Computed effective electron mass, density and minimum direct gap of crystals that contain niobium

Listed: 8 crystals that contain niobium, with their effective electron mass, density and minimum direct gap from rSCAN calculations in VASP.

```
crystal	structure	electron mass (mₑ)	density (g/cm³)	minimum direct gap (eV)
ScNbO4	P2/c	1.676	4.7	3.79
Rb2NbSbO6	Fm-3m	0.333	6.1	2.51
Sr2ScNbO6	Pmm2	0.976	5.1	1.88
Ba2ScNbO6	Pmm2	0.960	6.0	1.70
Sr2NbAlO6	P4/mmm	0.422	5.3	1.30
NbVAg2O6	Fm-3m	0.339	6.5	0.59
Rb2NbBiO6	Fm-3m	0.235	6.7	0.48
NbMnAlCo	F-43m	0.899	7.6	0.37
```

Crystals with a higher density mostly have a smaller effective electron mass. NbMnAlCo and Rb2NbSbO6 go against this. NbMnAlCo has the higher density (7.6 g/cm³ against 6.1 g/cm³), yet its effective electron mass is larger: 0.899 mₑ against 0.333 mₑ. Though Rb2NbSbO6 and Ba2ScNbO6 differ little in density (6.1 g/cm³ against 6.0 g/cm³), their effective electron masses differ clearly (0.333 mₑ against 0.960 mₑ). ScNbO4 has the largest effective electron mass in the table, 1.676 mₑ, and Rb2NbBiO6 the smallest, 0.235 mₑ. Average effective electron mass of the 3 crystals that contain scandium: 1.204 mₑ. Of the others: 0.446 mₑ.